Point defects in crystals that contain germanium compared by maximum gap near the Fermi level and change in volume per atom

For 9 point defects in crystals that contain germanium, maximum gap near the Fermi level and change in volume per atom were computed using r2SCAN in VASP, and the results are collected below.

| crystal | crystal structure | defect | max. gap near the Fermi level (eV) | change in volume (%) |
|---|---|---|---|---|
| SiGeSn2O8 | Immm | P-doped, cell of 24 atoms | 0.8 | 10.174 |
| SiGe3O8 | P2 | Sb-doped, cell of 24 atoms | 2.3 | 5.735 |
| Si3Ge3N8 | P-6 | Sb-doped, cell of 28 atoms | 1.9 | 4.249 |
| MgGeP2 | I-42d | Bi-doped, cell of 32 atoms | 0.7 | 2.916 |
| Si2GeSnO8 | Pm | 12.5% N | 1.6 | 1.901 |
| SiGe9 | I-4m2 | Al-doped, cell of 30 atoms | 0.5 | 0.393 |
| Si6Ge5C | Cm | 6.67% P | 0.4 | -1.103 |
| SiGe | Pmna | 25% P, −3% biaxial strain in the (001) plane | 0.5 | -1.849 |
| Si4Ge5Sn | Cm | B-doped, cell of 30 atoms | 0.5 | -2.768 |

The maximum gap near the Fermi level mostly follows the change in volume per atom: the larger the one, the larger the other, with some exceptions. Compare P-doped SiGeSn2O8 with Sb-doped Si3Ge3N8. The change in volume per atom of P-doped SiGeSn2O8 is 10.174 %, that of Sb-doped Si3Ge3N8 4.249 %, and yet the maximum gap near the Fermi level of P-doped SiGeSn2O8 (0.8 eV) is smaller than that of Sb-doped Si3Ge3N8 (1.9 eV). The 3 crystals that contain oxygen have a mean change in volume per atom of 5.937 %. The others average 0.306 %. Between B-doped Si4Ge5Sn (-2.768 %) and P-doped SiGeSn2O8 (10.174 %) lies the whole spread of change in volume per atom in this table.